# Calculated substitution energy and distance to the site's neighbours of point defects in crystals that contain titanium

Here is what I got for 18 point defects in crystals that contain titanium. The table lists their substitution energy and distance to the site's neighbours, all calculated with PET-OMat-S in UPET 0.3.1.

```json
[
  {"crystal": "Ti5C2N3", "crystal structure": "C2/m", "defect": "Pb-doped, cell of 30 atoms", "substitution energy (eV)": 9.1, "mean distance to neighbours (Å)": 2.28},
  {"crystal": "ZrHfTi2N4", "crystal structure": "I-4m2", "defect": "Bi-doped, cell of 32 atoms", "substitution energy (eV)": 7.4, "mean distance to neighbours (Å)": 2.38},
  {"crystal": "Mg2TiGeO6", "crystal structure": "R3", "defect": "Cu-doped, cell of 40 atoms", "substitution energy (eV)": 5.1, "mean distance to neighbours (Å)": 2.15},
  {"crystal": "LiTiO2", "crystal structure": "R-3m", "defect": "Zn-doped, cell of 28 atoms", "substitution energy (eV)": 3.3, "mean distance to neighbours (Å)": 2.13},
  {"crystal": "TiAu4", "crystal structure": "I4/m", "defect": "Mo-doped, cell of 30 atoms", "substitution energy (eV)": 2.7, "mean distance to neighbours (Å)": 2.90},
  {"crystal": "TiO2", "crystal structure": "P6_222", "defect": "Al-doped, cell of 27 atoms", "substitution energy (eV)": 2.4, "mean distance to neighbours (Å)": 1.77},
  {"crystal": "Hf2TiNbN4", "crystal structure": "P2/m", "defect": "Ta-doped, cell of 32 atoms", "substitution energy (eV)": 1.8, "mean distance to neighbours (Å)": 2.20},
  {"crystal": "ZrHf3Ti2N6", "crystal structure": "C2/m", "defect": "V-doped, cell of 24 atoms", "substitution energy (eV)": 1.6, "mean distance to neighbours (Å)": 2.22},
  {"crystal": "TiAlCu2", "crystal structure": "Heusler", "defect": "Cd-doped, cell of 32 atoms", "substitution energy (eV)": 1.0, "mean distance to neighbours (Å)": 2.69},
  {"crystal": "TiAl6W", "crystal structure": "C2/m", "defect": "Ge-doped, cell of 24 atoms", "substitution energy (eV)": 0.8, "mean distance to neighbours (Å)": 2.81},
  {"crystal": "TiAl", "crystal structure": "P-3m1", "defect": "V-doped, cell of 36 atoms", "substitution energy (eV)": 0.5, "mean distance to neighbours (Å)": 2.85},
  {"crystal": "HfTi3C3N", "crystal structure": "R3m", "defect": "Zr-doped, cell of 32 atoms", "substitution energy (eV)": 0.3, "mean distance to neighbours (Å)": 2.26},
  {"crystal": "TiAl6Mo", "crystal structure": "C2/m", "defect": "V-doped, cell of 48 atoms", "substitution energy (eV)": 0.1, "mean distance to neighbours (Å)": 2.78},
  {"crystal": "TiCrCo4", "crystal structure": "F-43m", "defect": "Zr-doped, cell of 24 atoms", "substitution energy (eV)": -0.2, "mean distance to neighbours (Å)": 2.84},
  {"crystal": "Ti2ZnCdO6", "crystal structure": "R3", "defect": "Ga-doped, cell of 40 atoms", "substitution energy (eV)": -0.2, "mean distance to neighbours (Å)": 2.07},
  {"crystal": "TiTeSe", "crystal structure": "–", "defect": "I-doped, sheet, cell of 36 atoms", "substitution energy (eV)": -0.3, "mean distance to neighbours (Å)": 2.90},
  {"crystal": "Ti3SnS8", "crystal structure": "–", "defect": "Sc-doped, sheet, cell of 36 atoms", "substitution energy (eV)": -0.4, "mean distance to neighbours (Å)": 2.58},
  {"crystal": "TiMoN2", "crystal structure": "P6_3/mmc", "defect": "Nb-doped, cell of 32 atoms", "substitution energy (eV)": -1.3, "mean distance to neighbours (Å)": 2.18}
]
```

As far as I can tell, the distance to the site's neighbours doesn't follow the substitution energy here, in either direction. Averaged over the 4 crystals that contain oxygen, the distance to the site's neighbours is 2.03 Å. For the rest it is 2.56 Å.